### Crystals that contain silver: formation energy and volume per atom

We calculate the formation energy and volume per atom of 11 crystals that contain silver. We use PBE and run the calculations in VASP. The table below shows the results. The mean atomic mass is not a calculated result. It follows from the formula alone.

```
crystal     structure  formation energy (eV/atom)  volume per atom (Å³)  mean atomic mass (u)
Al3NiAg           R3m                       -0.06                 15.38                    50
Al4NiAg3         R-3m                       -0.08                 15.72                    61
NaAg            Fd-3m                       -0.02                 21.83                    65
AgS       zinc blende                        0.15                 23.08                    70
BaAg2O2         P-3m1                       -0.94                 18.07                    77
Ga6AgAu          R-3m                       -0.01                 19.50                    90
InAg6Sn        P4/mmm                       -0.02                 19.21                   110
InAg9Sn2        P-6m2                        0.06                 19.94                   110
Ag3Sb      Cu3Au type                        0.02                 19.75                   111
AgAu             Imma                       -0.05                 17.83                   152
Ag2Au5           R-3m                       -0.03                 17.88                   172
```

The volume per atom of AgS is 23.08 Å³. This is the largest value here. The smallest value belongs to Al3NiAg, at 15.38 Å³. The volume per atom and the formation energy tend to rise together. A larger volume per atom usually goes with a higher formation energy. An exception is NaAg against Ag3Sb. Its volume per atom is larger (21.83 Å³ against 19.75 Å³), yet its formation energy is lower (-0.02 eV/atom against 0.02 eV/atom). Compare BaAg2O2 with Ag2Au5. The volume per atom is almost equal (18.07 Å³ and 17.88 Å³). The formation energy is not (-0.94 eV/atom and -0.03 eV/atom).